The table below lists the formation energy, band gap, volume per atom and density of 9 crystals of space group Pm. I calculated all values with optB88-vdW in SIESTA 5.4.2.

```
crystal      formation energy (eV/atom)  band gap (eV)  volume per atom (Å³)  density (g/cm³)
NiPdPt2Ge4                      −0.3368           0.00                  16.4            10.71
NiPtSiGe                        −0.3863           0.00                  15.0             9.80
NiPt3Si2Ge2                     −0.4522           0.00                  15.8            11.13
Re2W2Te7Se                       0.0218           0.00                  26.3             8.99
Zr4Se3S5                        −1.5475           0.23                  24.0             4.39
ZrTiSe3S3                       −1.1789           0.42                  22.0             4.45
Bi4Te3Se2S                      −0.3352           0.57                  32.0             7.30
ZrTiS6                          −1.3863           0.64                  20.2             3.41
Hf2GeN4                         −1.2761           1.19                  15.5             7.44
```

On the whole, the band gap is smaller where the density is higher, though not in every case. The tendency does not hold for Hf2GeN4 and Zr4Se3S5. The density of Hf2GeN4 is 7.44 g/cm³ and that of Zr4Se3S5 is 4.39 g/cm³, but the band gap of Hf2GeN4, 1.19 eV, is larger than the 0.23 eV of Zr4Se3S5.